This brief records the work function and density of states near the Fermi level calculated for 6 films that contain titanium. All values came from HSE06 calculations run in the unnamed plane-wave code. All structures were taken from prior relaxations with r2SCAN.

<table>
<tr><th>crystal</th><th>crystal structure</th><th>film</th><th>work function (eV)</th><th>DOS within 0.2 eV of the Fermi level (states/eV per atom)</th></tr>
<tr><td>TiAl4Co(010)</td><td>Amm2</td><td>5.9 Å</td><td>4.3</td><td>0.465</td></tr>
<tr><td>HfTiNbN3(11-20)</td><td>P3m1</td><td>6.2 Å</td><td>3.1</td><td>0.261</td></tr>
<tr><td>TiSi(110)</td><td>Pnma</td><td>7.9 Å</td><td>4.0</td><td>0.368</td></tr>
<tr><td>Hf2TiN3(100)</td><td>P2_1/m</td><td>10.8 Å</td><td>4.0</td><td>0.284</td></tr>
<tr><td>Hf2Ti2C3N(11-20)</td><td>R-3m</td><td>7.9 Å</td><td>3.6</td><td>0.211</td></tr>
<tr><td>ZrTiC2(11-20)</td><td>R-3m</td><td>8.0 Å</td><td>3.8</td><td>0.252</td></tr>
</table>

A larger work function tended to go with a higher density of states near the Fermi level. Hf2Ti2C3N(11-20) and HfTiNbN3(11-20) went against this tendency. Hf2Ti2C3N(11-20) had the larger work function (3.6 eV against 3.1 eV), yet its density of states near the Fermi level (0.211 states/eV per atom) was lower than that of HfTiNbN3(11-20) (0.261 states/eV per atom). Averaged over the 3 crystals that contain nitrogen, the work function was 3.6 eV, against 4.0 eV for the rest. Across the table, the work function ranged from 3.1 eV for HfTiNbN3(11-20) to 4.3 eV for TiAl4Co(010).